**Crystals of three elements: density and bulk modulus**

The table below lists the density and bulk modulus of 13 crystals of three elements, calculated with PET-OMAD-S in UPET. Only the mean atomic mass stands apart from the calculated values, because it is determined by the formula.

```
crystal           density (g/cm³)  bulk modulus (GPa)  mean atomic mass (u)
Ta2NbW3 (Cmmm)              16.86              226.98                 167.7
CuAu2Sn3 (P-3m1)            10.72               85.22                 135.6
SnPb6S7 (R-3)                7.40               53.33                 113.3
ZnHgSe2 (Pmn2_1)             6.95               55.14                 106.0
La3SeS2 (Immm)               6.08               62.06                  93.3
ZnSnAs2 (Amm2)               5.53               55.89                  83.5
ZrTaSi2 (Pmc2_1)             8.50              162.91                  82.1
La2PN (R-3m)                 6.02               89.30                  80.7
Zn4TeSe3 (Cm)                5.48               58.05                  78.3
Ca3SnS (Pm-3m)               3.12               41.58                  54.2
Ti2TaSi6 (C222)              5.88              151.19                  49.5
CaMg2As2 (P-3m1)             3.46               50.63                  47.7
K4IF3 (Pm-3m)                2.52               19.91                  42.5
```

The bulk modulus ranges from 19.91 GPa for K4IF3 up to 226.98 GPa for Ta2NbW3. In most cases, a crystal with a higher density also has a higher bulk modulus, though this should be read as a tendency rather than a strict rule. Looking closely, SnPb6S7 and Ti2TaSi6 do not fit the pattern. The density is 7.40 g/cm³ for SnPb6S7 and 5.88 g/cm³ for Ti2TaSi6, while the bulk modulus is 53.33 GPa for SnPb6S7 and 151.19 GPa for Ti2TaSi6, so the bulk modulus of SnPb6S7 is lower. A further exception appears when we compare ZnHgSe2 with La2PN. Although ZnHgSe2 has a higher density than La2PN, 6.95 g/cm³ as opposed to 6.02 g/cm³, its bulk modulus is lower, at 55.14 GPa compared with 89.30 GPa. Averaging over the 3 crystals that contain tantalum, we obtain a bulk modulus of 180.36 GPa, whereas the rest of the table gives 57.11 GPa.